## Crystals that contain cobalt: transverse speed of sound, Young's modulus, volume per atom and elastic constant C12

This table covers 17 crystals that contain cobalt. For each crystal it gives the transverse speed of sound, Young's modulus, volume per atom and elastic constant C12. The values come from calculations with PET-OMat-S, run in UPET.

```
crystal      structure  transverse speed of sound (km/s)  Young's modulus (GPa)  volume per atom (Å³)  C12 (GPa)
CoRu4            P-3m1                               3.7                    391                  13.3      159.2
ZrCo6Si2Ge4      P-6m2                               3.6                    255                  12.9       96.4
Co5NiRu2        P4/mmm                               3.3                    270                  11.6       65.2
Co4NiRh           P3m1                               3.3                    260                  11.6      112.8
CoNi2Cu            R3m                               3.0                    215                  11.0      133.5
Al6Co3Ni2Ag      P-3m1                               3.0                    148                  12.6      102.9
Co2Cu        CdI2 type                               2.9                    203                  11.2      125.9
ZnCo            P6/mmm                               2.7                    130                  14.5      100.6
CoCu2        CdI2 type                               2.6                    164                  11.5      123.1
NaCo4Sb12         Im-3                               2.6                    122                  22.7       34.2
Co3Cu2Pt2       I4/mmm                               2.5                    213                  12.6       96.7
CoCu3           I4/mmm                               2.5                    148                  11.6      128.4
CoCu8           I4/mmm                               2.4                    142                  11.7       76.2
CoNi2PtSi2        P3m1                               2.4                    157                  11.8      217.0
Co2Cu2Ag           R3m                               2.4                    137                  12.7      121.0
FeCo3Pt2          P3m1                               2.2                    176                  12.8      150.8
Co2Cu2AsP         P4mm                               1.8                     72                  12.3      155.9
```

No crystal in the table has a transverse speed of sound above that of CoRu4, which is 3.7 km/s. None has a transverse speed of sound below that of Co2Cu2AsP, which is 1.8 km/s. Crystals with a higher transverse speed of sound mostly have a higher Young's modulus as well. ZnCo and FeCo3Pt2 form an exception. ZnCo has the higher transverse speed of sound of the two, with 2.7 km/s against 2.2 km/s. Its Young's modulus, however, is lower, with 130 GPa against 176 GPa. Of the crystals in the table, 3 contain platinum. For these, the transverse speed of sound averages 2.4 km/s. For the rest, it averages 2.8 km/s.